A table of computed mean nearest-neighbour distance and density for crystals of two elements

We calculated the mean nearest-neighbour distance and density of 7 crystals of two elements with r2SCAN. The runs were done in GPAW. The table below collects the results. The calculations do not produce the mean atomic mass. We obtain it from the formula of each crystal.

```
crystal               mean nearest-neighbour distance (Å)  density (g/cm³)  mean atomic mass (u)
TlSe (NiAs type)                                   3.0163            8.618                141.68
In2Ag (I4/mcm)                                     2.9260            8.367                112.50
PdSe (NiAs type)                                   2.6480            8.323                 92.70
Al2Ir (antifluorite)                               2.5379            8.122                 82.06
TiGa (CsCl type)                                   2.7264            6.257                 58.80
NiSi2 (fluorite)                                   2.3365            4.856                 38.29
ZnS (P6_3mc)                                       2.3270            4.168                 48.72
```

At 3.0163 Å, TlSe shows the largest mean nearest-neighbour distance of the set. ZnS shows the smallest, with 2.3270 Å. A larger mean nearest-neighbour distance usually goes with a higher density in this set. Compare TiGa with PdSe. The mean nearest-neighbour distance is larger for TiGa (2.7264 Å against 2.6480 Å). The density is lower for TiGa (6.257 g/cm³ against 8.323 g/cm³).